The table below gives the lattice parameter a and minimum optical phonon frequency for 6 crystals of space group Fm-3m that contain oxygen, all of them calculated with AM05 in SIESTA.

| crystal | a (Å) | min. optical phonon at Γ (cm⁻¹) |
|---|---|---|
| Ba2YNbO6 | 8.4442 | -74 |
| K2TaSbO6 | 8.0056 | 131 |
| Ba2TaAlO6 | 7.9704 | 139 |
| Ba2NbAlO6 | 7.9611 | 140 |
| TaAlPb2O6 | 7.8527 | 72 |
| Mg2TaAlO6 | 7.5915 | -303 |

Knowing the minimum optical phonon frequency of a crystal here gives no clear indication of its lattice parameter a. The mean lattice parameter a is 8.1252 Å among the 3 crystals that contain barium and 7.8166 Å among those that do not.

In the phonon table, I list imaginary frequencies as negative numbers. Any negative entry therefore indicates that the structure is not stable in this form. These calculations leave open whether each crystal can be made. Some of the structures exist only on paper.